For 8 crystals that contain zinc, the density, bulk modulus and volume per atom given here were computed with bond-order, using LAMMPS.

| crystal | density (g/cm³) | bulk modulus (GPa) | volume per atom (Å³) |
|---|---|---|---|
| ZnCdTe2 (P3m1) | 5.9 | 45.3 | 30.71 |
| ZnCdTe2 (R3m) | 5.9 | 45.3 | 30.67 |
| Zn3CdTe4 (P-43m) | 5.9 | 47.8 | 29.00 |
| ZnCd4Te5 (Imm2) | 5.9 | 40.2 | 32.61 |
| ZnCdTe2 (P-4m2) | 5.9 | 45.3 | 30.61 |
| ZnCd2Te3 (Cmc2_1) | 5.9 | 42.8 | 31.69 |
| ZnCd2Te3 (Cm) | 5.9 | 41.1 | 31.68 |
| Zn4CdTe5 (R3m) | 5.9 | 50.2 | 28.58 |

- Of the crystals in the table, ZnCd4Te5 has the largest volume per atom, at 32.61 Å³, and Zn4CdTe5 has the smallest, at 28.58 Å³.
- The volume per atom and the bulk modulus largely move against each other, and a lower bulk modulus is found mostly among the crystals whose volume per atom is larger.
- Among the crystals that break the pattern are ZnCd2Te3 (Cmc2_1) and ZnCd2Te3 (Cm), where a larger volume per atom for ZnCd2Te3 (Cmc2_1) (31.69 Å³ against 31.68 Å³) goes with a higher bulk modulus (42.8 GPa against 41.1 GPa).